## Crystals of space group I4mm that contain oxygen: lattice parameter a and density

Using CP2K with PBE, we obtained the lattice parameter a and density of 14 crystals of space group I4mm that contain oxygen, listed in the table below.

```
crystal    a (Å)  density (g/cm³)
VMoO5      5.120             3.21
TiWO5      5.154             4.21
ZrWO5      5.325             4.28
HfMoO5     5.294             4.39
WMoO5      5.257             4.77
LaMgScO4   3.870             5.07
HfWO5      5.295             5.49
BaSrRuO4   3.959             6.18
BaTi2PbO6  5.552             6.37
YBiTeO2    3.989             7.52
TiPbTeO2   3.707             7.52
GaBiTeO2   3.792             7.96
BaHf2PbO6  5.901             9.08
ZrPtPb3O7  4.104             9.28
```

The density and the lattice parameter a show no clear relation in this table.